The table below lists the band gap, ionisation energy and electron affinity of 13 sheets that contain selenium. All values were calculated with r2SCAN in GPAW 26.7.0. A different method, PBE, had been used to relax the crystal structures before these calculations were made.

| crystal | band gap (eV) | ionisation energy (eV) | electron affinity (eV) |
|---|---|---|---|
| In2TeSe | 1.7 | 5.4 | 3.8 |
| Bi2Te2Se | 1.1 | 5.7 | 4.6 |
| Sb2Se3 | 0.8 | 5.7 | 4.9 |
| CrMoGe2Se6 | 0.7 | 5.7 | 4.9 |
| Hf4Se5S3 | 1.0 | 6.0 | 5.0 |
| HfSeS | 1.1 | 6.2 | 5.0 |
| Sc2Se2S | 1.7 | 6.8 | 5.1 |
| ZrSe2 | 0.8 | 6.0 | 5.2 |
| Zr2Hf2Se3S5 | 1.1 | 6.3 | 5.2 |
| HfTiSe4 | 0.2 | 5.6 | 5.4 |
| Hf2TiSe2S4 | 0.6 | 6.1 | 5.5 |
| GeSe2 | 0.2 | 5.9 | 5.8 |
| TaNbSe2O2 | 0.2 | 6.2 | 6.0 |

As a rule, crystals with a larger electron affinity are seen to have a smaller band gap, although there are exceptions. An exception to this tendency is formed by Zr2Hf2Se3S5 and CrMoGe2Se6. The electron affinity of Zr2Hf2Se3S5 is larger (5.2 eV against 4.9 eV), yet its band gap (1.1 eV) is larger than that of CrMoGe2Se6 (0.7 eV). The electron affinity ranges from 3.8 eV for In2TeSe to 6.0 eV for TaNbSe2O2.